This table holds calculated mean nearest-neighbour distance and density for 13 crystals of space group P-6m2 that contain titanium. The method is PBEsol, and the program is GPAW. Mean atomic mass is given for reference. It is determined by the formula, not computed.

```
crystal      mean atomic mass (u)  mean nearest-neighbour distance (Å)  density (g/cm³)
HfTi2NbN4                    52.9                                2.152            8.646
Ti2AlAs3                     57.9                                2.581            5.533
TiCo6Si2Ge4                  57.6                                2.383            7.850
ZrTi                         69.5                                2.914            5.923
Ti2Te2O                      73.4                                2.430            6.292
MgTi4InC2                    44.3                                2.337            4.941
TiAlMoC                      45.7                                2.267            5.739
TiNb4AlC2                    58.8                                2.353            6.722
TiCo6Mo                      62.2                                2.443            9.325
Ti2S2O                       35.2                                2.226            3.859
Ti2Se2O                      53.9                                2.303            5.357
TiMo3N4                      49.0                                2.131            8.379
Ti2SiC                       34.0                                2.281            4.370
```

Crystals with a larger mean nearest-neighbour distance mostly have a higher mean atomic mass too. TiMo3N4 and Ti2SiC are one counterexample. The mean nearest-neighbour distance of Ti2SiC (2.281 Å) is larger than that of TiMo3N4 (2.131 Å), but the mean atomic mass of Ti2SiC (34.0 u) is lower than that of TiMo3N4 (49.0 u). Swapping one element for the next one down its group raises the mean nearest-neighbour distance each time: Ti2S2O 2.226 Å, Ti2Se2O 2.303 Å, Ti2Te2O 2.430 Å.